Films with (11-20) faces: calculated electron affinity, ionisation energy and band gap

Calculated values of electron affinity, ionisation energy and band gap are given below for 9 films with (11-20) faces. All were obtained with HSE06@PBE in GPAW. The geometries were taken from an earlier relaxation with LDA.

```
crystal           crystal structure    film  electron affinity (eV)  ionisation energy (eV)  band gap (eV)
LiGaO2(11-20)                  R-3m   8.7 Å                     2.8                    7.21            4.4
Mg2SeS(11-20)                   R3m   6.1 Å                     2.8                    6.63            3.8
Zn2SeS(11-20)                  P3m1   9.6 Å                     3.1                    6.52            3.4
YAgSe2(11-20)                  P3m1   4.1 Å                     3.1                    6.00            2.8
Li2NbBiO6(11-20)                R-3   7.7 Å                     5.6                    8.30            2.7
HfSiC2(11-20)                  P3m1  10.0 Å                     2.0                    4.12            2.1
RbLiO(11-20)               P6_3/mmc   3.4 Å                     0.9                    2.87            2.0
AlGa2P3(11-20)                 P3m1   7.7 Å                     4.0                    5.95            1.9
SrHfN2(11-20)                  R-3m   9.9 Å                     1.6                    3.29            1.7
```

The band gap and the ionisation energy tend to rise together, with a larger band gap usually accompanied by a higher ionisation energy. The tendency does not hold for Mg2SeS(11-20) compared with Li2NbBiO6(11-20). With band gap values of 3.8 eV and 2.7 eV, their ionisation energies are 6.63 eV and 8.30 eV, so the ionisation energy of Mg2SeS(11-20) is lower. The largest band gap in the table is found for LiGaO2(11-20) (4.4 eV), the smallest for SrHfN2(11-20) (1.7 eV).